### Table of calculated formation energy, effective electron mass and maximum atomic spin moment: crystals that contain manganese

The table below lists the formation energy, effective electron mass and maximum atomic spin moment of 10 crystals that contain manganese. All values were calculated with r2SCAN in GPAW 26.7.0.

```
crystal,structure,formation energy (eV/atom),electron mass (mₑ),max. spin moment of an atom (μB)
CaMnSbF,P4/nmm,-1.98,2.138,3.9
MnCu2GeS4,Pmn2_1,-0.61,1.160,4.2
Mn2PbTe2Se,Imm2,-0.52,1.148,4.3
MnCu2SiS4,Pmn2_1,-0.73,1.130,4.2
Mn2SeSO8,Amm2,-1.41,0.535,4.5
MnGeO3,R3c,-1.78,0.247,4.4
MnCdTe2,Cm,-0.57,0.179,4.3
MnCdSe2,Cm,-0.84,0.171,4.3
Mn2Cd4Se3S3,P3m1,-0.84,0.120,4.4
Mn2CdSe2S,Imm2,-0.87,0.102,4.4
```

There is no clear connection between the formation energy and the maximum atomic spin moment of these crystals. Of the crystals in the table, Mn2PbTe2Se has the highest formation energy, at -0.52 eV/atom, and CaMnSbF has the lowest, at -1.98 eV/atom.